**Minimum optical phonon frequency and volume per atom: results for crystals of space group P4/mmm**

For 15 crystals of space group P4/mmm, minimum optical phonon frequency and volume per atom were calculated with PBE using VASP. The results are listed below.

\begin{tabular}{lrr}
\hline
crystal & min. optical phonon at Γ (cm⁻¹) & volume per atom (Å³) \\
\hline
Cs2PdCl4 & 47 & 39.2 \\
Zn2CoAg & 91 & 14.0 \\
Co2SiGe & 134 & 11.7 \\
Ta2NbCo9 & 101 & 12.0 \\
Rb5ICl4 & -29 & 39.8 \\
Na2CaIN & 62 & 23.4 \\
CoNi2Pd & 116 & 12.1 \\
Li3La & -132 & 26.9 \\
CoWSi2 & 116 & 12.6 \\
GaCu & 109 & 14.1 \\
TaO2F & -144 & 15.5 \\
K2IBr & 27 & 37.0 \\
Hg2TeS & -27 & 25.6 \\
Al2CoAg & 81 & 14.1 \\
ZrCoSi2 & -80 & 14.4 \\
\hline
\end{tabular}

In most pairs of crystals, the one with the higher minimum optical phonon frequency has the smaller volume per atom. The tendency does not hold for Cs2PdCl4 and TaO2F. With minimum optical phonon frequency values of 47 cm⁻¹ and −144 cm⁻¹, the volume per atom of Cs2PdCl4 is larger: 39.2 Å³ against 15.5 Å³.

Values of minimum optical phonon frequency range from −144 cm⁻¹ for TaO2F to 134 cm⁻¹ for Co2SiGe. Of the crystals, 7 contain cobalt. Their minimum optical phonon frequency averages 80 cm⁻¹, against −11 cm⁻¹ for the remainder. Where a phonon frequency in the table is negative, the mode is imaginary, and the structure is unstable in this form.